### A table of change in volume per atom and distance to the site's neighbours for point defects in crystals that contain tantalum

This table shows the change in volume per atom and distance to the site's neighbours of 16 point defects in crystals that contain tantalum. None of the values is measured: all were calculated in SevenNet 0.13.0 with SevenNet-l3i5.

| crystal | crystal structure | defect | change in volume (%) | mean distance to neighbours (Å) |
|---|---|---|---|---|
| TaNbO5 | P2_1/m | 5% N | 0.30 | 2.0392 |
| Li3TaO4 | I-43m | Mg-doped, cell of 32 atoms | 1.94 | 2.1367 |
| LuYTa2O8 | C2 | 12.5% F | 1.01 | 2.1517 |
| TaN | NiAs type | O-doped, cell of 36 atoms | -0.11 | 2.2741 |
| Ta2O5 | Cmmm | 10% P | 6.96 | 2.3119 |
| Ta5NbN3 | Cm | S-doped, cell of 27 atoms | 3.42 | 2.3504 |
| TaNO | P2_1/c | As-doped, cell of 24 atoms | 2.85 | 2.3669 |
| Ta2NbC3 | P-3m1 | P-doped, cell of 24 atoms | 3.82 | 2.4408 |
| TaC | rock salt | Cl-doped, cell of 32 atoms | 2.01 | 2.4483 |
| TaNbP2 | Imm2 | Zr-doped, cell of 36 atoms | 0.78 | 2.6021 |
| Ta3Nb2VAs3P3 | C2 | 11.1% Ge | 0.01 | 2.6083 |
| TaNb3As2P2 | C2 | 25% Se | 1.20 | 2.6389 |
| ScTaMo4 | F-43m | 6.25% W | 0.23 | 2.6799 |
| TiTaAl4 | Amm2 | 25% Zr | 1.96 | 2.8954 |
| TaAl3 | I4/mmm | Hg-doped, cell of 36 atoms | 1.14 | 2.9052 |
| Ta3Nb3Ru2C4 | P-3m1 | 25% Ge | 0.91 | 2.9651 |

Among the crystals in the table, Ta3Nb3Ru2C4 with 25% Ge has the largest distance to the site's neighbours (2.9651 Å), and TaNbO5 with 5% N has the smallest distance to the site's neighbours (2.0392 Å). If we compare the distance to the site's neighbours with the change in volume per atom, no clear pattern appears in this set of crystals. On average, the distance to the site's neighbours is 2.2013 Å for the 5 crystals that contain oxygen and 2.6190 Å for the rest.